**Calculated band gaps across crystals of space group I-4m2 that contain phosphorus**

Using LDA in FLEUR, we calculated the band gaps of 11 crystals of space group I-4m2 that contain phosphorus, and the results are listed below. Before these calculations, the crystal structures were relaxed with PBEsol. The mean atomic mass is not a calculated result. It follows directly from the formula. Not every crystal here is necessarily makeable, and these calculations cannot settle that. Some exist only on paper.

```
crystal	mean atomic mass (u)	band gap (eV)
Al2GaP3	36.1	1.5
AlIn2P3	58.3	1.2
AlGa2As2P	57.9	1.1
Ga2InP3	57.9	1.0
GaB2PN2	25.1	0.8
Al3Sb2P	59.2	0.8
AlIn2AsP2	65.6	0.7
AlIn2As2P	72.9	0.5
GaIn2As2P	80.0	0.0
Ga2InSbP2	73.0	0.0
Ga2InBi2P	117.2	0.0
```

On average, the band gap is 1.0 eV for the 6 crystals that contain aluminium, and 0.4 eV for the others. Crystals with a larger band gap tend to have a lower mean atomic mass, though there are exceptions. Counterexample: AlIn2P3, band gap 1.2 eV, mean atomic mass 58.3 u, against GaB2PN2, band gap 0.8 eV, mean atomic mass 25.1 u. The band gap is larger for AlIn2P3, the mean atomic mass higher.